The table lists the work function and density of states near the Fermi level of 9 films with (0001) faces, calculated with r2SCAN in GPAW 26.7.0. The crystal structures had been relaxed with PBE before these calculations.

| crystal | crystal structure | film | work function (eV) | DOS within 0.2 eV of the Fermi level (states/eV per atom) |
|---|---|---|---|---|
| Zr(0001) | P6/mmm | 5.2 Å | 3.74 | 1.35 |
| Ru(0001) | – | 9 Å, Ru at the surface | 5.00 | 1.23 |
| NbGe2(0001) | P6_222 | 9.1 Å | 4.28 | 0.81 |
| NbSi2(0001) | P6_422 | 11.0 Å | 4.06 | 0.73 |
| TaSi2(0001) | P6_422 | 11.0 Å | 4.20 | 0.68 |
| Li5Sn2(0001) | R-3m | 19.8 Å | 3.60 | 0.34 |
| Au(0001) | hcp | 12.2 Å | 5.30 | 0.29 |
| LiAg2(0001) | P-3m1 | 13.7 Å | 3.94 | 0.28 |
| CuAu2(0001) | P-3m1 | 13.4 Å | 4.80 | 0.28 |

Across the entries, the work function and the density of states near the Fermi level varied without a clear pattern between them.